Below are mean nearest-neighbour distance and density for 10 crystals of the NiAs type. The values come from PET-OMat-S calculations run in UPET. The formula alone gives the mean atomic mass. It is not an output of the calculations.

```
crystal  mean nearest-neighbour distance (Å)  mean atomic mass (u)  density (g/cm³)
AgPt                                   2.819                151.48            15.32
PbS                                    3.020                119.63             7.24
GaSn                                   2.937                 94.22             6.27
CoTe                                   2.613                 93.27             8.86
CrTe                                   2.858                 89.80             6.40
NiSn                                   2.581                 88.70             8.44
NbN                                    2.229                 53.46             8.12
BeSe                                   2.463                 43.99             4.89
NaS                                    2.841                 27.52             2.23
AlN                                    2.051                 20.49             3.95
```

As a rule, where the mean atomic mass is higher, the density is higher too. Against the trend, GaSn has a higher mean atomic mass than NiSn, 94.22 u against 88.70 u, and a density that is lower, 6.27 g/cm³ against 8.44 g/cm³. More room per atom explains why GaSn falls below NiSn in density. The volume per atom is 24.95 Å³ for GaSn and 17.44 Å³ for NiSn. With density equal to mean atomic mass over volume per atom, this outweighs the heavier atoms of GaSn. AgPt has the highest density in the table, 15.32 g/cm³. NaS has the lowest, 2.23 g/cm³.